## A table of outward shift of the neighbours and defect formation energy for point defects in crystals that contain boron

All of the numbers in the following table come from calculations with r2SCAN, run in VASP 6.6.1. They give the outward shift of the neighbours and defect formation energy of 16 point defects in crystals that contain boron.

```
crystal   crystal structure                                                   defect  mean outward shift of neighbours (Å)  defect formation energy (eV)
BAsO4                   I-4                       As-on-B antisite, cell of 30 atoms                                 0.293                         5.580
GaBSb2                  R3m                      Sb-on-Ga antisite, cell of 28 atoms                                 0.266                         2.383
BAs             zinc blende                             As vacancy, cell of 31 atoms                                 0.129                         5.914
GaBN2                  P3m1       N vacancy (next to 3 B and 1 Ga), cell of 35 atoms                                 0.118                         4.215
YB2C2                P4/mbm                              C vacancy, cell of 39 atoms                                 0.070                         3.576
NaMgBO3                C2/c                             Na vacancy, cell of 35 atoms                                 0.061                         4.011
YB4                  P4/mbm                B vacancy (site 1 of 3), cell of 39 atoms                                 0.036                         2.069
BP                 wurtzite                              B vacancy, cell of 35 atoms                                 0.030                         4.108
CaB6                  Pm-3m                              B vacancy, cell of 55 atoms                                 0.017                         4.728
B13C2                  R-3m  C-on-B antisite (next to 5 B and 1 C), cell of 30 atoms                                -0.014                         0.008
B                      R-3m                B vacancy (6-fold site), cell of 47 atoms                                -0.022                         4.582
RbMgBO3            P6_3/mmc                             Rb vacancy, cell of 35 atoms                                -0.064                         3.455
B6P                    R-3m                        B-on-P antisite, cell of 28 atoms                                -0.076                         4.702
AlInB2P4                R3m                             Al vacancy, cell of 31 atoms                                -0.220                         3.161
Ga5BP6                 P3m1         B-on-Ga antisite (site 2 of 5), cell of 36 atoms                                -0.277                         0.857
InBF4                  Pnma                F vacancy (site 2 of 3), cell of 23 atoms                                -0.386                         6.064
```

Knowing the defect formation energy of a crystal in this table does not tell us much about its outward shift of the neighbours, since the two show no clear relation here. If we sort the table by outward shift of the neighbours, the As-on-B antisite in BAsO4 comes out on top with 0.293 Å, and the F vacancy in InBF4 sits at the bottom with -0.386 Å.

The defect energies shown are for neutral defects, with atoms exchanged with the pure elements.